This table summarizes calculated values of defect formation energy, outward shift of the neighbours and density of states near the Fermi level for 10 point defects in crystals that contain tungsten. Each value comes from PBEsol, as implemented in VASP.

| crystal | crystal structure | defect | defect formation energy (eV) | mean outward shift of neighbours (Å) | DOS within 0.4 eV of the Fermi level (states/eV per atom) |
|---|---|---|---|---|---|
| IrRu2WO8 | Cmmm | O vacancy (next to 2 Ru and 1 W), cell of 23 atoms | 4.35 | -0.12 | 0.6 |
| NbW3Mo3 | R3m | Nb vacancy, cell of 27 atoms | 4.00 | -0.03 | 0.6 |
| ZrTiWSi6 | P2 | Si vacancy (next to 9 Si, 1 Ti, 1 W and 3 Zr), cell of 35 atoms | 2.66 | -0.01 | 0.4 |
| Ta3WC2 | P3m1 | C vacancy (next to 3 Ta and 3 W), cell of 23 atoms | 2.65 | 0.00 | 0.5 |
| ZrWN2 | P-6m2 | N vacancy (next to 3 W and 2 Zr), cell of 31 atoms | 1.71 | 0.06 | 0.4 |
| HfW2 | cubic Laves | Hf-on-W antisite, cell of 24 atoms | 0.54 | 0.04 | 0.5 |
| TaWN2 | Imm2 | Ta vacancy, cell of 31 atoms | 0.22 | 0.05 | 0.2 |
| Pt6WMo2 | C2/m | W-on-Mo antisite, cell of 27 atoms | 0.08 | 0.00 | 0.5 |
| FeCo2WSb2 | Pmma | Co vacancy (next to 2 Fe, 5 Sb and 4 W), cell of 23 atoms | -0.12 | -0.02 | 1.1 |
| NbW3 | Cmmm | W-on-Nb antisite, cell of 36 atoms | -0.19 | -0.01 | 0.4 |

A larger outward shift of the neighbours generally goes along with a lower density of states near the Fermi level in this set. Among the departures from this tendency is the Hf-on-W antisite in HfW2. Its outward shift of the neighbours of 0.04 Å exceeds the -0.01 Å of the Si vacancy in ZrTiWSi6, whereas its density of states near the Fermi level (0.5 states/eV per atom) is higher than the 0.4 states/eV per atom found for the Si vacancy in ZrTiWSi6.

The defects considered here are neutral, and their energies refer to atoms exchanged with the pure elements.